### Table: elastic constant C33 and elastic constant C11 of crystals of three elements

Values of elastic constant C33 and elastic constant C11 were calculated for 6 crystals of three elements using PET-OMAD-S in UPET and are tabulated here.

```
crystal	structure	C33 (GPa)	C11 (GPa)
Al4As3P	I-42m	103.8	103.91
HfV4Si3	I4/mcm	279.9	370.50
MgZn4Te5	R3m	83.1	76.15
Mg2TeS	P3m1	60.5	61.51
MgGeN2	I-42d	172.4	238.16
ScTi6Ta	P-6m2	200.4	155.31
```

There is a positive tendency: where the elastic constant C33 is higher, the elastic constant C11 is usually higher. Compare ScTi6Ta and MgGeN2: the elastic constant C33 is 200.4 GPa for ScTi6Ta and 172.4 GPa for MgGeN2, so ScTi6Ta has the higher elastic constant C33. Its elastic constant C11 is nevertheless lower, at 155.31 GPa against 238.16 GPa. The elastic constant C33 ranges from 60.5 GPa for Mg2TeS to 279.9 GPa for HfV4Si3. Splitting the table, the 3 crystals that contain magnesium give a mean elastic constant C33 of 105.3 GPa and the others a mean of 194.7 GPa.